Mean nearest-neighbour distance and surface energy for a set of films that contain aluminium

Calculations with SevenNet-l3i5 in SevenNet 0.13.0 were performed for 13 films that contain aluminium, and the resulting mean nearest-neighbour distance and surface energy are collected in the table below.

| crystal | crystal structure | film | mean nearest-neighbour distance (Å) | surface energy (J/m²) |
|---|---|---|---|---|
| Al3NiCu(11-20) | P-3m1 | 6.1 Å | 2.432 | 1.32 |
| AlBAs2(11-20) | R3m | 13.0 Å | 2.184 | 0.36 |
| GdAl3Cu(100) | I4mm | 6.2 Å | 2.563 | 1.19 |
| Al2AsP(11-20) | R3m | 11.9 Å | 2.385 | 0.75 |
| LiAlO2(11-20) | R-3m | 8.5 Å | 1.892 | 1.90 |
| ZnAl2Ga2Pt(010) | R3m | 4.2 Å | 2.509 | 0.93 |
| Al2O3(11-20) | R-3 | 7.3 Å | 1.815 | 1.61 |
| AlCo2Pt(110) | Pmmm | 4.3 Å | 2.449 | 1.90 |
| TaAl(110) | P4/mmm | 11.9 Å | 2.842 | 2.00 |
| NaLiAl2O4(010) | C2/m | 5.7 Å | 1.875 | 1.33 |
| AlSb(100) | I-4m2 | 10.9 Å | 2.873 | 0.36 |
| Al3NiRu(100) | I4mm | 7.6 Å | 2.451 | 2.07 |
| MnAlCoCu(110) | P4mm | 8.3 Å | 2.443 | 1.47 |

The largest mean nearest-neighbour distance in the table is found for AlSb(100) (2.873 Å), the smallest for Al2O3(11-20) (1.815 Å). Within this table, the mean nearest-neighbour distance gives no clear indication of the surface energy. TaAl(110) (mean nearest-neighbour distance 2.842 Å, surface energy 2.00 J/m²) and AlSb(100) (mean nearest-neighbour distance 2.873 Å, surface energy 0.36 J/m²) agree closely in the first property but not in the second.